## Crystals that contain selenium: minimum optical phonon frequency, maximum zone-centre phonon frequency without LO shift and volume per atom

Below are 14 crystals that contain selenium. The columns give their minimum optical phonon frequency, maximum zone-centre phonon frequency without LO shift and volume per atom. These values come from CHGNet 0.3.0 calculations in the chgnet package. The mean atomic mass is not a calculated result. It follows from the formula.

| crystal | min. optical phonon at Γ (cm⁻¹) | mean atomic mass (u) | max. phonon at Γ, no LO shift (cm⁻¹) | volume per atom (Å³) |
|---|---|---|---|---|
| K2SeOF4 (Cmcm) | -25.79 | 31 | 893 | 17.1 |
| CaVSeO2 (Amm2) | -330.58 | 40 | 492 | 16.4 |
| Bi2SeO2 (I4/mmm) | -38.00 | 106 | 378 | 19.2 |
| Ba2Fe2H2Se2O (I4/mmm) | -38.22 | 62 | 748 | 19.4 |
| LiGaSeS (I2_12_12_1) | 42.80 | 47 | 285 | 22.3 |
| Mn3SeO6 (R-3) | 94.17 | 34 | 558 | 11.8 |
| TiSe2 (rutile) | -78.04 | 69 | 218 | 23.1 |
| Zn4SeS3 (P3m1) | 36.61 | 55 | 301 | 21.0 |
| Cd3Se2S (P-3m1) | -109.78 | 88 | 122 | 23.1 |
| ZnCd3Se4 (Pm) | 18.63 | 90 | 165 | 28.2 |
| CdSeO4 (Cmcm) | -38.96 | 43 | 794 | 15.2 |
| Sn3Se2S (P-3m1) | 28.44 | 91 | 139 | 26.8 |
| NbFeSe2O2 (Cmmm) | -156.01 | 56 | 675 | 16.4 |
| Mg3Te2Se (Imm2) | 39.64 | 68 | 238 | 31.9 |

Mn3SeO6 has the highest minimum optical phonon frequency in the table, at 94.17 cm⁻¹. CaVSeO2 has the lowest, at -330.58 cm⁻¹. There is no clear trend of the minimum optical phonon frequency with the volume per atom in this table.

The table lists imaginary phonon frequencies as negative numbers. Any imaginary frequency means the structure is unstable as given.